For this part of the report we calculated the formation energy, volume per atom and density of 11 crystals that contain aluminium using MACE-MPA-0 in MACE 0.3.16, and the results are collected in the table.

| crystal | structure | formation energy (eV/atom) | volume per atom (Å³) | density (g/cm³) |
|---|---|---|---|---|
| AlBC | P-6m2 | 0.1953 | 9.890 | 2.79 |
| KAlGeO4 | P6_3 | -2.4267 | 16.101 | 2.99 |
| Al5SbAsP3 | P1 | -0.4872 | 22.688 | 3.11 |
| SrAlSi | P-6m2 | -0.4106 | 24.566 | 3.21 |
| AlGaO3 | Cc | -2.5260 | 13.259 | 3.62 |
| Al3Sn | Pm-3n | 0.2102 | 19.987 | 4.15 |
| LaAlSi | I4_1md | -0.6849 | 22.863 | 4.70 |
| AlIn2Sb2As | Cm | -0.1774 | 31.708 | 5.02 |
| Al2CoRu | P4/mmm | -0.6307 | 12.662 | 7.02 |
| AlCo3 | P-6m2 | -0.0705 | 11.690 | 7.24 |
| AlCuPt2 | P4/mmm | -0.7119 | 14.089 | 14.16 |

The formation energy ranges from -2.5260 eV/atom for AlGaO3 up to 0.2102 eV/atom for Al3Sn. Knowing the formation energy of a crystal in this table does not tell us much about its density.